The table lists lattice parameter a and minimum direct gap for 7 crystals of space group I-42m that contain selenium. All values were calculated with LDA in GPAW 26.7.0.

| crystal | a (Å) | minimum direct gap (eV) |
|---|---|---|
| ZnCu2SiSe4 | 5.44 | 0.42 |
| Al4GeSb2Se | 5.90 | 0.69 |
| Zn2AlAgSe4 | 5.68 | 1.06 |
| Mg2AlCuSe4 | 5.67 | 1.46 |
| Mg2AlAgSe4 | 5.87 | 1.74 |
| Rb2GaInSe4 | 8.05 | 1.92 |
| Rb2AlInSe4 | 8.06 | 2.12 |

Sort the crystals by minimum direct gap. The lattice parameter a then mostly rises along the list. So a larger minimum direct gap tends to go with a larger lattice parameter a. Mg2AlCuSe4 and Al4GeSb2Se are one exception. The minimum direct gap of Mg2AlCuSe4 is larger (1.46 eV against 0.69 eV). But its lattice parameter a is smaller (5.67 Å against 5.90 Å). Rb2AlInSe4 has the largest minimum direct gap, at 2.12 eV. ZnCu2SiSe4 has the smallest, at 0.42 eV. Calculations of this kind leave one question open: can all these crystals be made? Some exist only on paper.